Below are 9 crystals of space group R32 that contain fluorine. We calculated their lattice parameter c and volume per atom with SevenNet-l3i5, using SevenNet 0.13.0. No calculation is needed for the mean atomic mass. The formula gives it.

```
crystal     c (Å)  mean atomic mass (u)  volume per atom (Å³)
NaBe2BO3F2  17.52                  15.3                 11.01
KBe2BO3F2   19.53                  17.1                 12.43
RbBe2BO3F2  20.55                  22.3                 13.18
CsBe2BO3F2  21.91                  27.5                 14.16
KMg2BO3F2   22.21                  20.5                 17.35
RbZn2BO3F2  22.46                  34.8                 17.91
RbMg2BO3F2  22.94                  25.7                 18.07
RbHg2BO3F2  24.07                  64.8                 21.39
RbCd2BO3F2  24.11                  45.2                 21.56
```

Here volume per atom and lattice parameter c follow the same order. Every crystal keeps its place in both lists. Of all crystals in the table, RbCd2BO3F2 has the largest volume per atom (21.56 Å³). NaBe2BO3F2 has the smallest volume per atom (11.01 Å³). Going down a group gives this series: RbZn2BO3F2 17.91 Å³, RbCd2BO3F2 21.56 Å³, RbHg2BO3F2 21.39 Å³. The volume per atom shows no steady rise or fall. Take the 4 crystals that contain beryllium. On average, their volume per atom is 12.70 Å³. The other crystals average 19.26 Å³.